For 16 films with (11-20) faces that contain phosphorus, the minimum direct gap, ionisation energy and electron affinity were calculated with PBE0@PBE using GPAW 26.7.0, and the results are collected in the following table. Structural relaxation had been carried out with PBE before the properties were calculated.

| crystal | crystal structure | film | minimum direct gap (eV) | ionisation energy (eV) | electron affinity (eV) |
|---|---|---|---|---|---|
| Li2ZnCdP2(11-20) | R3m | 8.4 Å | 2.46 | 5.006 | 2.6 |
| GaP(11-20) | R-3m | 3.9 Å | 2.21 | 5.779 | 3.7 |
| Al4SbAs2P(11-20) | – | 8 Å, Sb at the surface | 2.55 | 5.862 | 3.6 |
| Al8SbAs4P2N(11-20) | – | 8 Å, N at the surface | 2.62 | 5.962 | 3.4 |
| Al5Ga5As6P4(11-20) | – | 10 Å, P at the surface | 2.35 | 6.018 | 3.9 |
| GaInP2(11-20) | R3m | 8.1 Å | 2.81 | 6.047 | 3.3 |
| AlIn2AsP2(11-20) | P3m1 | 6.2 Å | 2.16 | 6.063 | 4.1 |
| Mg2PBr(11-20) | R3m | 8.5 Å | 2.68 | 6.109 | 3.5 |
| GaInAsP(11-20) | P3m1 | 6.2 Å | 2.64 | 6.117 | 3.8 |
| Ga2AsP(11-20) | R3m | 4.0 Å | 3.31 | 6.187 | 3.0 |
| Al2GaAsP2(11-20) | P3m1 | 7.9 Å | 2.85 | 6.244 | 3.7 |
| Al3As2P(11-20) | P3m1 | 6.0 Å | 1.78 | 6.245 | 4.6 |
| AlGaInP3(11-20) | P3m1 | 8.0 Å | 3.02 | 6.259 | 3.5 |
| Al2SbP(11-20) | R3m | 4.1 Å | 3.29 | 6.296 | 3.1 |
| GaAlP2(11-20) | P3m1 | 9.7 Å | 3.35 | 6.430 | 3.4 |
| AlP(11-20) | wurtzite | 15.5 Å | 3.29 | 6.510 | 3.2 |

Sorting the crystals by minimum direct gap reveals a general tendency for the ionisation energy to be higher where the minimum direct gap is larger. A counterexample is provided by Al8SbAs4P2N(11-20), whose minimum direct gap of 2.62 eV is larger than the 1.78 eV of Al3As2P(11-20), while its ionisation energy of 5.962 eV is lower than that of Al3As2P(11-20), which is 6.245 eV. Among all entries, the largest minimum direct gap is found for GaAlP2(11-20) and the smallest minimum direct gap for Al3As2P(11-20), with values of 3.35 eV and 1.78 eV respectively.